## Maximum zone-centre phonon frequency without LO shift, mean nearest-neighbour distance and minimum optical phonon frequency for a set of crystals that contain caesium

The table lists the maximum zone-centre phonon frequency without LO shift, mean nearest-neighbour distance and minimum optical phonon frequency of 9 crystals that contain caesium, calculated with PET-OMAD-S in UPET.

```
crystal       structure  max. phonon at Γ, no LO shift (cm⁻¹)  mean nearest-neighbour distance (Å)  min. optical phonon at Γ (cm⁻¹)
CsN2             I4/mmm                                1927.5                               1.7864                              135
Cs2PdF6           Fm-3m                                 577.7                               2.2043                               60
Cs2PdC2           P-3m1                                1821.0                               2.2094                               25
Cs2Zr2Au2PN3       Fmm2                                 738.7                               2.2471                              −69
Cs2NaScF6         Fm-3m                                 477.4                               2.2779                               74
Cs2NaYF6          Fm-3m                                 466.4                               2.3864                               59
CsNaYTlCl6        F-43m                                 291.3                               2.8308                              −57
CsLaS2             R-3m                                 220.7                               3.0489                               54
Cs3I2Br          P4/mmm                                  85.6                               3.8013                               26
```

Mean nearest-neighbour distance and maximum zone-centre phonon frequency without LO shift are negatively correlated in this set: crystals whose mean nearest-neighbour distance is larger mostly have a lower maximum zone-centre phonon frequency without LO shift. This does not apply to every pair. Cs2PdC2 has a larger mean nearest-neighbour distance than Cs2PdF6 (2.2094 Å and 2.2043 Å) and nevertheless a higher maximum zone-centre phonon frequency without LO shift (1821.0 cm⁻¹ and 577.7 cm⁻¹). Among these crystals, Cs3I2Br has the largest mean nearest-neighbour distance (3.8013 Å) and CsN2 the smallest mean nearest-neighbour distance (1.7864 Å). Although the mean nearest-neighbour distance of Cs2PdC2, 2.2094 Å, is almost equal to that of Cs2Zr2Au2PN3, 2.2471 Å, their maximum zone-centre phonon frequencies without LO shift differ clearly, at 1821.0 cm⁻¹ and 738.7 cm⁻¹.

The table reports imaginary phonon frequencies with a negative sign. Their presence indicates that the structure as given is not a stable one.